## Calculated mean nearest-neighbour distance and density of states near the Fermi level for films that contain platinum

For 15 films that contain platinum we now have mean nearest-neighbour distance and density of states near the Fermi level, calculated at the PBEsol level in GPAW 26.7.0. They are all in the table.

| crystal | crystal structure | film | mean nearest-neighbour distance (Å) | DOS within 0.2 eV of the Fermi level (states/eV per atom) |
|---|---|---|---|---|
| NiPtSiGe(010) | Pmc2_1 | 17.6 Å | 2.355 | 0.44 |
| NiPtW(100) | Imm2 | 5.4 Å | 2.495 | 0.70 |
| PtBi2(001) | Pa-3 | 13.4 Å | 2.728 | 0.39 |
| Pt2SiGe(010) | P2_1/m | 5.5 Å | 2.409 | 0.46 |
| CoPtSiGe(100) | Pmn2_1 | 3.5 Å | 2.313 | 0.63 |
| Al3Pt2(10-10) | P-3m1 | 3.6 Å | 2.469 | 0.54 |
| NaInPtPb(110) | F-43m | 9.7 Å | 2.851 | 0.32 |
| PtTe2(10-10) | CdI2 type | 14.0 Å | 2.649 | 0.40 |
| PdPt5Ge3(010) | Amm2 | 11.6 Å | 2.476 | 0.33 |
| Sc2Pt3Si2(010) | – | 9 Å, Sc at the surface | 2.529 | 0.49 |
| PtSn4(001) | Ccce | 6.4 Å | 2.642 | 0.50 |
| LiSc2Pt(110) | Heusler | 9.2 Å | 2.732 | 1.02 |
| Ga2Pt(110) | antifluorite | 4.2 Å | 2.544 | 0.52 |
| SrPtGe3(100) | I4mm | 6.7 Å | 2.627 | 0.48 |
| Pt2Ge3(001) | Pnma | 9.3 Å | 2.455 | 0.34 |

Knowing the density of states near the Fermi level here doesn't tell you much about the mean nearest-neighbour distance.